**Data brief on films that contain sulfur: minimum direct gap and mean nearest-neighbour distance**

This brief covers 18 films that contain sulfur. The minimum direct gap and mean nearest-neighbour distance in the table come from my PBE calculations in Quantum ESPRESSO 7.5.

| crystal | crystal structure | film | minimum direct gap (eV) | mean nearest-neighbour distance (Å) |
|---|---|---|---|---|
| WSBr(001) | F-43m | 5.0 Å | 0.254 | 2.49 |
| InCuSeS(11-20) | R3m | 8.0 Å | 0.374 | 2.37 |
| HgS(10-10) | P6_3mc | 11.0 Å | 0.406 | 2.51 |
| CdHgTeS(11-20) | – | 8 Å, Te at the surface | 0.715 | 2.58 |
| Cd5Te3S2(110) | – | 12 Å, S at the surface | 0.794 | 2.68 |
| SnPb2S3(010) | P2_1/m | 6.3 Å | 0.821 | 2.63 |
| Ge2TeS(010) | Cm | 10.1 Å | 0.991 | 2.53 |
| Pb6SeS5(10-10) | P-3m1 | 7.4 Å | 1.065 | 2.75 |
| Cd5HgS6(010) | Cm | 12.6 Å | 1.208 | 2.52 |
| LaBiS3(11-20) | P3m1 | 4.6 Å | 1.563 | 2.69 |
| Cs2S3(100) | Cmc2_1 | 7.8 Å | 1.704 | 2.62 |
| CdS(110) | zinc blende | 6.3 Å | 1.724 | 2.51 |
| Rb2S(111) | antifluorite | 4.5 Å | 1.832 | 3.40 |
| Zn4TeSe2S(11-20) | P3m1 | 6.1 Å | 2.103 | 2.41 |
| Sr2SeS(110) | P4/mmm | 15.5 Å | 2.402 | 3.04 |
| ZnS(11-20) | R3m | 5.8 Å | 2.592 | 2.29 |
| Si5S8O2(110) | – | 10 Å, O at the surface | 3.089 | 1.98 |
| Si4SO7(110) | – | 12 Å, S at the surface | 3.113 | 1.65 |

The largest minimum direct gap in the table belongs to Si4SO7(110), at 3.113 eV, and the smallest to WSBr(001), at 0.254 eV. I find no clear link between the minimum direct gap and the mean nearest-neighbour distance for these crystals. The 3 crystals that contain mercury have a mean minimum direct gap of 0.776 eV. The others average 1.628 eV.